## Crystals that contain tellurium, with calculated band gap, volume per atom and density

For 9 crystals that contain tellurium we calculated the band gap, volume per atom and density with r2SCAN+D4, using VASP 6.6.1, and collected the results in the table below. Unlike the other columns, the mean atomic mass does not come from the calculations but from the formula of each crystal.

| crystal | structure | band gap (eV) | mean atomic mass (u) | volume per atom (Å³) | density (g/cm³) |
|---|---|---|---|---|---|
| HgTe | P3_121 | 0.72 | 164 | 31.48 | 8.656 |
| In2Te3 | R-3m | 0.00 | 122 | 31.13 | 6.534 |
| TeO3 | R-3c | 2.02 | 44 | 11.33 | 6.432 |
| ZnCdTe2 | P-4m2 | 1.39 | 108 | 31.43 | 5.719 |
| ZnTe | R-3m | 1.25 | 96 | 28.19 | 5.684 |
| Zn4Te3Se | P3m1 | 1.15 | 90 | 26.75 | 5.613 |
| Zn3Cd2TeSe4 | Imm2 | 1.06 | 86 | 25.96 | 5.530 |
| Al2TeSe | P6_3mc | 1.30 | 65 | 28.29 | 3.824 |
| MgTe | R-3m | 2.60 | 76 | 33.41 | 3.775 |

The band gap and the mean atomic mass mostly move in opposite directions: a larger band gap usually comes with a lower mean atomic mass. ZnCdTe2 and Zn3Cd2TeSe4 are an example where the tendency fails: the band gap of ZnCdTe2 is larger (1.39 eV against 1.06 eV), and still its mean atomic mass, 108 u, is higher than the 86 u found for Zn3Cd2TeSe4. The band gap ranges from 0.00 eV for In2Te3 to 2.60 eV for MgTe.